The band gap and lattice parameter a given here for 7 crystals of space group Pm that contain phosphorus are results of optB88-vdW calculations carried out with CP2K 2026.2. Mean atomic masses are taken from the chemical formula and are not results of the calculations.

```
crystal      mean atomic mass (u)  band gap (eV)  a (Å)
AlGaIn2P4                   56.28          0.919  6.669
GaIn3SbAs2P                 89.60          0.000  6.163
ReWMo2P4I4                  99.45          0.000  6.161
AlGa3SbAs2P                 67.34          0.185  5.788
AlGa3As2P2                  55.99          0.984  5.611
Fe3NiP4                     43.77          0.000  5.071
AlB7P2N6                    15.54          0.000  4.356
```

A tendency is seen for the lattice parameter a to be larger in crystals whose mean atomic mass is higher. ReWMo2P4I4 does not follow this tendency. Compared with AlGaIn2P4, it has the higher mean atomic mass (99.45 u against 56.28 u), but the smaller lattice parameter a (6.161 Å against 6.669 Å). Among the crystals listed, the lattice parameter a is largest for AlGaIn2P4 at 6.669 Å and smallest for AlB7P2N6 at 4.356 Å.